This step of the workflow collects the density and elastic constant C44 of 12 crystals that contain tungsten, each calculated with MACE-MPA-0 using MACE 0.3.16.

<table>
<tr><th>crystal</th><th>structure</th><th>density (g/cm³)</th><th>C44 (GPa)</th></tr>
<tr><td>Al6WO12</td><td>R-3</td><td>5.03</td><td>135</td></tr>
<tr><td>WMoO6</td><td>P4/mmm</td><td>5.44</td><td>63</td></tr>
<tr><td>WMoSi4</td><td>P4/nmm</td><td>8.02</td><td>169</td></tr>
<tr><td>Al5PtW2</td><td>P4/mmm</td><td>9.59</td><td>70</td></tr>
<tr><td>VWGe4</td><td>P4/mmm</td><td>9.60</td><td>102</td></tr>
<tr><td>Nb7W</td><td>Im-3m</td><td>9.67</td><td>7</td></tr>
<tr><td>VWN2</td><td>P3m1</td><td>10.05</td><td>16</td></tr>
<tr><td>VW2Mo3C6</td><td>P3m1</td><td>10.65</td><td>155</td></tr>
<tr><td>CoRu2W</td><td>P4/mmm</td><td>13.67</td><td>191</td></tr>
<tr><td>TiW2</td><td>CdI2 type</td><td>14.29</td><td>112</td></tr>
<tr><td>TiTaW2</td><td>P4mm</td><td>14.78</td><td>60</td></tr>
<tr><td>TaIrWMo</td><td>F-43m</td><td>16.90</td><td>92</td></tr>
</table>

Looking at the density column, TaIrWMo comes out on top with 16.90 g/cm³ and Al6WO12 at the bottom with 5.03 g/cm³. Knowing the elastic constant C44 of a crystal in this set says little about its density.